Work function, mean nearest-neighbour distance and surface energy in a set of films with (001) faces that contain nitrogen

Below you'll find work function, mean nearest-neighbour distance and surface energy of 13 films with (001) faces that contain nitrogen, as calculated with PBEsol in the unnamed code.

| crystal | crystal structure | film | work function (eV) | mean nearest-neighbour distance (Å) | surface energy (J/m²) |
|---|---|---|---|---|---|
| ThN(001) | rock salt | 7.7 Å | 2.2 | 2.50 | 1.4 |
| ZrN(001) | rock salt | 18.2 Å | 2.3 | 2.24 | 1.6 |
| YSc2N3(001) | Immm | 19.5 Å | 3.6 | 2.21 | 3.0 |
| HfN(001) | rock salt | 6.8 Å | 2.3 | 2.19 | 1.7 |
| Ta4N5(001) | I4/m | 4.3 Å | 3.1 | 2.10 | 1.6 |
| HfTi4N4(001) | I4/m | 6.3 Å | 2.7 | 2.04 | 1.6 |
| TiN(001) | rock salt | 4.2 Å | 2.6 | 2.04 | 1.6 |
| ZrTi4N5(001) | I4/m | 8.6 Å | 2.7 | 2.03 | 1.5 |
| Ti2CrN3(001) | Immm | 8.8 Å | 3.4 | 2.01 | 2.8 |
| Ti2CN(001) | Pmmn | 6.0 Å | 4.1 | 2.01 | 4.1 |
| Ti2N(001) | rutile | 4.5 Å | 3.5 | 1.95 | 2.9 |
| LaNiBN(001) | P4/nmm | 7.4 Å | 2.1 | 1.91 | 1.0 |
| BeInN(001) | Cmce | 10.1 Å | 4.4 | 1.84 | 1.6 |

For LaNiBN(001) the surface energy is 1.0 J/m², the lowest in the set, whereas Ti2CN(001) reaches 4.1 J/m², the highest. Crystals with a larger work function mostly have a higher surface energy as well, though not in every case. Against the tendency, BeInN(001) and Ti2CrN3(001) stand the other way round in surface energy: BeInN(001) has the larger work function (4.4 eV vs. 3.4 eV), but a surface energy of 1.6 J/m², which is lower than 2.8 J/m².